The Debye temperature, elastic constant C44 and elastic constant C11 of 13 crystals of space group P3m1, calculated at the PET-OMAD-S level with UPET, are listed in the table.

```
crystal	elastic Debye temperature (K)	C44 (GPa)	C11 (GPa)
AlGaBN3	741	104	326.8
TiW3C2N2	589	179	580.9
ZnBeS2	472	40	143.7
Sc2InN3	428	37	217.5
Al2GaAs2P	373	33	130.3
ZrSiGeC	368	32	179.7
Al3SbAsP	348	30	108.8
Zn2CdO3	311	23	165.3
Ca2Mg4Bi3P	240	29	71.3
GaIn5Sb6	190	17	67.2
ZnCd2Te3	179	15	67.5
Cd8Te3SeS4	168	10	67.9
Cd2HgTeS2	165	11	74.0
```

The upper end of the elastic constant C11 range is occupied by TiW3C2N2 (580.9 GPa) and the lower end by GaIn5Sb6 (67.2 GPa). A higher elastic constant C11 is generally accompanied by a higher Debye temperature, although the trend is not strict. An exception is provided by Cd2HgTeS2 and GaIn5Sb6: Cd2HgTeS2 has the higher elastic constant C11 (74.0 GPa against 67.2 GPa), yet its Debye temperature is lower (165 K against 190 K). Another deviation is observed for ZrSiGeC relative to ZnBeS2. The elastic constant C11 of ZrSiGeC is higher, at 179.7 GPa compared with 143.7 GPa, whereas its Debye temperature is lower, at 368 K compared with 472 K. Averaged over the 3 crystals that contain nitrogen, the elastic constant C11 amounts to 375.1 GPa. The average over the rest of the table is 107.6 GPa.

The synthesisability of these crystals is not addressed by calculations of this type, and a number of them are purely hypothetical.